Below are Poisson's ratio, formation energy and density of states near the Fermi level for 7 crystals of space group F-43m that contain platinum. Every value comes from r2SCAN calculations done in the unnamed plane-wave code.

| crystal | Poisson's ratio | formation energy (eV/atom) | DOS within 0.2 eV of the Fermi level (states/eV per atom) |
|---|---|---|---|
| Li2GaPt | 0.323 | −0.694 | 0.32 |
| Li2PtSb | 0.334 | −0.734 | 0.29 |
| Li2InPt | 0.361 | −0.632 | 0.34 |
| AlAgPtRu | 0.367 | −0.166 | 0.85 |
| GaAgPtRu | 0.389 | 0.007 | 0.86 |
| Li2CdPt | 0.410 | −0.485 | 0.29 |
| TiAgPtRu | 0.414 | −0.243 | 0.86 |

At the top of the range sits TiAgPtRu, with a Poisson's ratio of 0.414. Li2GaPt is at the bottom with 0.323. As a rule, though with exceptions, the Poisson's ratio is higher in crystals whose formation energy is higher. Compared with Li2CdPt, AlAgPtRu has a higher formation energy, −0.166 eV/atom against −0.485 eV/atom, and nevertheless a lower Poisson's ratio, 0.367 against 0.410.